Each row is one of 7 crystals that contain lead. The columns hold the elastic constant C33, longitudinal speed of sound, elastic constant C13 and bulk modulus. We calculated them in Quantum ESPRESSO with PBE.

| crystal | structure | C33 (GPa) | longitudinal speed of sound (km/s) | C13 (GPa) | bulk modulus (GPa) |
|---|---|---|---|---|---|
| Si9Pb | I-4 | 133 | 6.6 | 50.50 | 78 |
| Si7Pb | I-42m | 125 | 6.2 | 49.38 | 75 |
| SiPbC2 | I-42d | 237 | 6.1 | 97.08 | 143 |
| ZrTiPb2O6 | P4/mmm | 282 | 5.9 | 101.52 | 165 |
| Li2PbAsN | P4/mmm | 120 | 4.0 | 28.31 | 60 |
| TiSnPb2O6 | P4mm | 53 | 3.8 | 53.05 | 71 |
| Li4PbSe2I2 | P4/mmm | 34 | 3.0 | 14.65 | 23 |

The highest bulk modulus belongs to ZrTiPb2O6 (165 GPa). The lowest bulk modulus belongs to Li4PbSe2I2 (23 GPa). Compare the elastic constant C33 with the bulk modulus. On the whole, a higher elastic constant C33 comes with a higher bulk modulus. Compare Li2PbAsN with TiSnPb2O6. The elastic constant C33 is 120 GPa for Li2PbAsN and 53 GPa for TiSnPb2O6. By the tendency, you would expect the opposite of what we find: the bulk modulus of Li2PbAsN is lower, 60 GPa against 71 GPa.